This table collects calculated elastic constant C11, c-axis product of resistivity and mean free path and basal-plane Drude plasma energy for 16 crystals of space group P4/mmm that contain iridium. All values come from r2SCAN calculations carried out in the unnamed code.

| crystal | C11 (GPa) | c-axis product of resistivity and mean free path (×10⁻¹⁶ Ω m²) | basal-plane Drude plasma energy (eV) |
|---|---|---|---|
| Al2CuIr | 283 | 8.74 | 5.123 |
| CuIr2W | 517 | 8.60 | 7.896 |
| Al2RhIr | 356 | 20.10 | 4.530 |
| IrRu | 721 | 4.05 | 10.157 |
| Ta2IrW | 375 | 12.46 | 5.213 |
| TiIr2W | 541 | 8.63 | 6.694 |
| NbAl2Ir | 298 | 20.85 | 6.175 |
| Cu2AgIr | 326 | 7.78 | 6.410 |
| NbCu2Ir | 283 | 14.02 | 6.243 |
| AlIr2W | 602 | 14.45 | 5.867 |
| AgIr2W | 432 | 9.58 | 7.771 |
| NiIr3 | 624 | 5.58 | 7.989 |
| NbIrRu2 | 443 | 5.54 | 7.284 |
| NiAgIr2 | 363 | 6.12 | 7.164 |
| TiAgIr2 | 357 | 13.84 | 4.636 |
| NbIr | 453 | 6.31 | 7.906 |

NiAgIr2 and TiAgIr2 have almost the same elastic constant C11 (363 GPa and 357 GPa), but their basal-plane Drude plasma energies differ clearly: 7.164 eV against 4.636 eV. As a rule, though not without exceptions, the crystals whose elastic constant C11 is higher also have the higher basal-plane Drude plasma energy. Compared with AgIr2W, AlIr2W has the higher elastic constant C11 (602 GPa against 432 GPa) and yet the lower basal-plane Drude plasma energy (5.867 eV against 7.771 eV).